# Crystals of space group I4/mmm: elastic constant C13, mean nearest-neighbour distance and elastic constant C11

What follows are the calculated elastic constant C13, mean nearest-neighbour distance and elastic constant C11 of 14 crystals of space group I4/mmm. The method was MACE-MPA-0, and the program was MACE.

\begin{tabular}{lrrr}
\hline
crystal & C13 (GPa) & mean nearest-neighbour distance (Å) & C11 (GPa) \\
\hline
BaLaBi & 17 & 3.544 & 41.33 \\
Sn3Te2S & 14 & 2.999 & 67.63 \\
Al4Sn & 48 & 2.873 & 87.61 \\
Ta3NbRu4 & 143 & 2.727 & 303.00 \\
NiIrRu2 & 235 & 2.656 & 474.51 \\
Co3Pd2 & 144 & 2.559 & 303.46 \\
V8Au & 129 & 2.539 & 244.64 \\
In2TeO2 & 34 & 2.433 & 128.83 \\
Co2Pt3Si10 & 138 & 2.391 & 181.07 \\
Sr4N2O & 18 & 2.381 & 121.58 \\
GaNi7P2 & 156 & 2.301 & 258.76 \\
Y2Sc3N5 & 93 & 2.263 & 380.18 \\
Si2Bi2O & 27 & 2.147 & 48.86 \\
TiTa2RuPb4O12 & 118 & 2.130 & 258.06 \\
\hline
\end{tabular}

The elastic constant C11 is highest for NiIrRu2 (474.51 GPa) and lowest for BaLaBi (41.33 GPa). Crystals with a higher elastic constant C11 tend to have a higher elastic constant C13 as well. Compare Y2Sc3N5 with Co2Pt3Si10. The elastic constant C11 is 380.18 GPa for Y2Sc3N5 and 181.07 GPa for Co2Pt3Si10. The elastic constant C13 is 93 GPa for Y2Sc3N5 and 138 GPa for Co2Pt3Si10. So Y2Sc3N5 has the higher elastic constant C11 but the lower elastic constant C13. On average, the elastic constant C11 is 345.19 GPa for the 3 crystals that contain ruthenium. For the rest, it is 169.45 GPa.